### Crystals that contain silicon and their calculated effective electron mass and band gap

For 8 crystals that contain silicon, we calculated the effective electron mass and band gap with LAK, using VASP 6.6.1, and collect the results in the following table. Before these calculations, the structures were relaxed with a different method, r2SCAN. Unlike the other columns, the mean atomic mass does not come from the calculations but simply from the formula.

```
crystal,electron mass (mₑ),band gap (eV),mean atomic mass (u)
SiCO4 (P-6m2),0.68,5.5,17.35
SiGeO4 (Pc),0.53,5.0,27.45
Na2HgSiO4 (C222_1),0.47,2.0,42.33
Hf2SiSnO8 (I-4m2),0.58,4.4,52.65
HfSi4C5 (R3m),0.51,1.6,35.09
HfSiSn2O8 (R3m),0.66,3.5,47.67
SiGeO4 (P-6m2),0.54,4.9,27.45
GaCuSi2O6 (R3),0.38,0.8,28.54
```

Among the crystals in the table, SiCO4 has the largest band gap (5.5 eV) and GaCuSi2O6 has the smallest band gap (0.8 eV). Looking down the table, one sees that the effective electron mass mostly follows the band gap: crystals with a larger band gap usually have a larger effective electron mass. SiGeO4 (Pc) is an exception to this trend: its band gap is larger than that of HfSiSn2O8 (5.0 eV against 3.5 eV), yet its effective electron mass is smaller (0.53 mₑ against 0.66 mₑ).